This table covers Young's modulus, elastic constant C11, transverse speed of sound and elastic constant C44 for 10 crystals of three elements. The numbers come from calculations. They were run in SevenNet 0.13.0 with SevenNet-l3i5.

| crystal | structure | Young's modulus (GPa) | C11 (GPa) | transverse speed of sound (km/s) | C44 (GPa) |
|---|---|---|---|---|---|
| MnFe6Co | P4/mmm | 156.5 | 306 | 2.726 | 112.30 |
| NbSi7C8 | P3m1 | 261.5 | 373 | 5.271 | 72.11 |
| FeNiIr2 | P-6m2 | 259.6 | 473 | 2.400 | 70.76 |
| Al2CoCu2 | R3m | 146.2 | 243 | 2.950 | 54.80 |
| HfSi7C8 | P3m1 | 220.3 | 351 | 4.383 | 45.38 |
| MgAl2Se4 | spinel | 65.8 | 80 | 2.450 | 40.92 |
| LiZnAs | half-Heusler | 77.0 | 86 | 2.588 | 35.49 |
| Al3CuRh | P-3m1 | 108.4 | 175 | 2.739 | 32.51 |
| Hg3SeS2 | P3m1 | 35.6 | 65 | 1.335 | 11.29 |
| LiBiO3 | R-3 | 45.8 | 155 | 1.574 | 4.72 |

A higher Young's modulus mostly goes with a higher elastic constant C11. The link is not strict. Not every pair fits. NbSi7C8 has the higher Young's modulus, 261.5 GPa compared with 259.6 GPa for FeNiIr2. Its elastic constant C11, 373 GPa, is lower than the 473 GPa of FeNiIr2. Among these crystals, NbSi7C8 has the highest Young's modulus. Hg3SeS2 has the lowest one.